# Computed values for crystals that contain silver: volume per atom and formation energy

The following data cover 15 crystals that contain silver. Their volume per atom and formation energy were calculated with SevenNet-l3i5, using SevenNet.

| crystal | volume per atom (Å³) | formation energy (eV/atom) |
|---|---|---|
| LiAl2AgO4 (P-6m2) | 10.67 | -2.2522 |
| Cs2AgF4 (I4/mmm) | 22.10 | -2.1472 |
| Ca4AgAuO6 (C2/m) | 14.27 | -1.9646 |
| YAgTeS (R3m) | 25.00 | -1.0680 |
| KAgH2O2 (Amm2) | 13.96 | -0.8265 |
| AgBiO3 (R-3) | 15.38 | -0.5864 |
| AgPd2Sn (Heusler) | 17.25 | -0.4032 |
| Cu7AgO4 (C2/m) | 13.44 | -0.4004 |
| Li3Ag (Fm-3m) | 16.95 | -0.1687 |
| CdAg2 (Immm) | 18.99 | -0.0663 |
| AlCu2Ag (P2/m) | 14.19 | -0.0544 |
| Cu2AgSn (Pm) | 16.23 | 0.0325 |
| Cu5AgSn2 (Amm2) | 15.34 | 0.0354 |
| AgW (Pmma) | 16.56 | 0.6877 |
| AgW (Cmmm) | 16.48 | 0.6989 |

The volume per atom ranges from 10.67 Å³ for LiAl2AgO4 to 25.00 Å³ for YAgTeS. No clear pattern links the volume per atom to the formation energy in these data.

Ca4AgAuO6 and AlCu2Ag have nearly the same volume per atom (14.27 Å³ and 14.19 Å³) but clearly different formation energies (-1.9646 eV/atom and -0.0544 eV/atom). For the 5 crystals that contain oxygen, the volume per atom averages 13.54 Å³. The remaining entries average 17.91 Å³.